# Crystals of space group Imm2 compared by mean nearest-neighbour distance and density

SevenNet 0.13.0 calculations with SevenNet-l3i5 gave the mean nearest-neighbour distance and density of the 10 crystals of space group Imm2 in the table. The mean atomic mass is taken from the formula, not computed.

```
crystal      mean nearest-neighbour distance (Å)  density (g/cm³)  mean atomic mass (u)
ZrHf3N4                                    2.264             12.0                    85
Ti2WMoCN                                   2.076              8.9                    67
Sn2Pb4P2O13                                1.939              8.1                    64
SrGa2In2                                   2.889              5.9                    91
HfTi3O8                                    1.975              5.6                    38
Zn3Cu2O5                                   1.984              5.5                    40
Ga2InAs3                                   2.519              5.2                    80
Si3SnO8                                    1.805              5.0                    28
ScAl2GaO6                                  1.896              4.6                    26
NaNO2                                      1.584              2.0                    17
```

No crystal in the table exceeds SrGa2In2 in mean nearest-neighbour distance (2.889 Å), and none falls below NaNO2 (1.584 Å). Crystals with a larger mean nearest-neighbour distance tend to have a higher mean atomic mass. An exception: HfTi3O8 has a larger mean nearest-neighbour distance than Sn2Pb4P2O13 (1.975 Å against 1.939 Å), yet its mean atomic mass is lower (38 u against 64 u).